We calculated the Fermi velocity, density of states near the Fermi level and lattice parameter a of 14 crystals of space group Pmmm with r2SCAN, using VASP, and the results are listed below.

```json
[
  {"crystal": "AlNiAgPt", "mean Fermi velocity (×10⁵ m/s)": 4.25, "DOS within 0.2 eV of the Fermi level (states/eV per atom)": 0.280, "a (Å)": 3.70},
  {"crystal": "ScNbH2", "mean Fermi velocity (×10⁵ m/s)": 3.47, "DOS within 0.2 eV of the Fermi level (states/eV per atom)": 0.382, "a (Å)": 3.07},
  {"crystal": "AlNiCuIr", "mean Fermi velocity (×10⁵ m/s)": 3.89, "DOS within 0.2 eV of the Fermi level (states/eV per atom)": 0.425, "a (Å)": 2.98},
  {"crystal": "CoIrRuW", "mean Fermi velocity (×10⁵ m/s)": 5.17, "DOS within 0.2 eV of the Fermi level (states/eV per atom)": 0.443, "a (Å)": 3.71},
  {"crystal": "TiPdSi2", "mean Fermi velocity (×10⁵ m/s)": 4.70, "DOS within 0.2 eV of the Fermi level (states/eV per atom)": 0.454, "a (Å)": 3.54},
  {"crystal": "ZrTiSi2", "mean Fermi velocity (×10⁵ m/s)": 4.92, "DOS within 0.2 eV of the Fermi level (states/eV per atom)": 0.460, "a (Å)": 3.79},
  {"crystal": "ZrTaSi2", "mean Fermi velocity (×10⁵ m/s)": 6.11, "DOS within 0.2 eV of the Fermi level (states/eV per atom)": 0.486, "a (Å)": 3.73},
  {"crystal": "ZrWSi2", "mean Fermi velocity (×10⁵ m/s)": 5.87, "DOS within 0.2 eV of the Fermi level (states/eV per atom)": 0.515, "a (Å)": 3.54},
  {"crystal": "ZrNbSi2", "mean Fermi velocity (×10⁵ m/s)": 5.53, "DOS within 0.2 eV of the Fermi level (states/eV per atom)": 0.532, "a (Å)": 3.74},
  {"crystal": "TaVSi2", "mean Fermi velocity (×10⁵ m/s)": 5.72, "DOS within 0.2 eV of the Fermi level (states/eV per atom)": 0.541, "a (Å)": 3.42},
  {"crystal": "NiCuPdSb", "mean Fermi velocity (×10⁵ m/s)": 4.65, "DOS within 0.2 eV of the Fermi level (states/eV per atom)": 0.662, "a (Å)": 3.76},
  {"crystal": "TiCoPtRu", "mean Fermi velocity (×10⁵ m/s)": 3.70, "DOS within 0.2 eV of the Fermi level (states/eV per atom)": 0.863, "a (Å)": 3.65},
  {"crystal": "CoPdPtW", "mean Fermi velocity (×10⁵ m/s)": 2.78, "DOS within 0.2 eV of the Fermi level (states/eV per atom)": 1.070, "a (Å)": 3.75},
  {"crystal": "TiTaW2", "mean Fermi velocity (×10⁵ m/s)": 4.61, "DOS within 0.2 eV of the Fermi level (states/eV per atom)": 1.182, "a (Å)": 3.19}
]
```

ZrTaSi2 comes out on top in Fermi velocity, at 6.11 ×10⁵ m/s, while CoPdPtW sits at the bottom with 2.78 ×10⁵ m/s. Sorting by Fermi velocity does not bring any clear order into lattice parameter a for this set.